### Calculated density of states near the Fermi level, mean nearest-neighbour distance and work function of films with (001) faces

This memo collects calculated density of states near the Fermi level, mean nearest-neighbour distance and work function for 10 films with (001) faces. The calculations were run with PBE in the unnamed plane-wave code.

| crystal | crystal structure | film | DOS within 0.2 eV of the Fermi level (states/eV per atom) | mean nearest-neighbour distance (Å) | work function (eV) |
|---|---|---|---|---|---|
| HfN(001) | rock salt | 18.2 Å | 0.31 | 2.2393 | 2.29 |
| Al2Co(001) | I4/mmm | 8.3 Å | 1.09 | 2.5028 | 3.28 |
| ZrHfN2(001) | Pmmn | 16.5 Å | 0.34 | 2.2594 | 3.43 |
| NbC(001) | rock salt | 13.4 Å | 0.34 | 2.1842 | 3.71 |
| W2Mo5(001) | – | 10 Å, Mo at the surface | 0.88 | 2.6318 | 3.83 |
| W(001) | bcc | 8.0 Å | 1.24 | 2.6822 | 4.14 |
| Al6Ni2Cu4Pt3(001) | – | 13 Å, Ni at the surface | 0.32 | 2.4752 | 4.19 |
| AlCo(001) | P2_13 | 6.9 Å | 1.19 | 2.3181 | 4.47 |
| W2MoSi6(001) | C2/m | 4.5 Å | 0.55 | 2.5379 | 4.69 |
| WP(001) | Pnma | 12.5 Å | 0.54 | 2.4625 | 4.82 |

In most cases, a larger mean nearest-neighbour distance goes together with a higher density of states near the Fermi level. Compare W2MoSi6(001) and AlCo(001): the mean nearest-neighbour distance is larger for W2MoSi6(001) (2.5379 Å as opposed to 2.3181 Å), yet the density of states near the Fermi level of W2MoSi6(001) is lower, at 0.55 states/eV per atom against 1.19 states/eV per atom. The mean nearest-neighbour distance ranges from 2.1842 Å for NbC(001) to 2.6822 Å for W(001).